# Crystals that contain niobium: density of states at the Fermi level, Fermi velocity and formation energy

All entries are calculated values: the density of states at the Fermi level, Fermi velocity and formation energy of 10 crystals that contain niobium, computed with PBEsol using the unnamed code.

```
crystal           DOS at the Fermi level (states/eV per atom)  mean Fermi velocity (×10⁵ m/s)  formation energy (eV/atom)
Nb2CS (Imm2)                                             0.21                           3.272                      −0.777
LuNbC2 (R-3m)                                            0.17                           5.193                      −0.616
YNbC2 (R-3m)                                             0.18                           5.110                      −0.505
Nb2SeC (Imm2)                                            0.22                           3.703                      −0.480
ErNbC2 (R-3m)                                            1.73                           0.938                      −0.478
TiNbGe2 (Amm2)                                           0.46                           5.611                      −0.411
LaNbC2 (R-3m)                                            0.26                           4.440                      −0.175
TaNbSi2 (R-3m)                                           0.62                           5.594                      −0.170
Nb2TeC (Imm2)                                            0.34                           4.281                      −0.063
NbMnTlCo (F-43m)                                         1.21                           1.892                       0.288
```

A higher density of states at the Fermi level is, for most entries, accompanied by a higher formation energy. This does not apply to every pair. ErNbC2 has a higher density of states at the Fermi level than Nb2TeC (1.73 states/eV per atom and 0.34 states/eV per atom) and nevertheless a lower formation energy (−0.478 eV/atom and −0.063 eV/atom). With 1.73 states/eV per atom, ErNbC2 has the highest density of states at the Fermi level of all entries, whereas the density of states at the Fermi level of LuNbC2, 0.17 states/eV per atom, is the lowest.